Calculated transverse speed of sound and lattice thermal conductivity at 300 K of crystals that contain phosphorus

Here you find 12 crystals that contain phosphorus with their transverse speed of sound and lattice thermal conductivity at 300 K, each calculated with PET-MAD-S 1.6 in UPET. These calculations do not tell us whether all of these crystals can be made. Some of them exist only on paper.

```
crystal     structure  transverse speed of sound (km/s)  lattice thermal conductivity at 300 K (W/(m K))
B5SbAsP3          R3m                              5.47                                              157
GaB2P3          I-4m2                              5.40                                               93
Al5As3P2          R3m                              3.65                                               56
Al6SbAs3P2       P3m1                              3.36                                               33
AlInP2          P-4m2                              3.17                                               34
AlInP2            R3m                              3.14                                               37
InSiP             R3m                              3.03                                               34
GaIn5P6          P3m1                              2.66                                               38
GaIn5BiP5        Pmm2                              2.21                                                6
AuP2           P2_1/c                              2.21                                                3
Cs2Mg2SbP        P4mm                              2.02                                                2
Cu2AgPSe4       I-42m                              1.94                                                1
```

The lattice thermal conductivity at 300 K is highest for B5SbAsP3, at 157 W/(m K), and lowest for Cu2AgPSe4, at 1 W/(m K). Sort the table by lattice thermal conductivity at 300 K, and the transverse speed of sound mostly increases along with it. The tendency breaks for GaIn5P6 and Al6SbAs3P2. With 38 W/(m K) against 33 W/(m K), the lattice thermal conductivity at 300 K of GaIn5P6 is higher, yet its transverse speed of sound (2.66 km/s) is lower than that of Al6SbAs3P2 (3.36 km/s).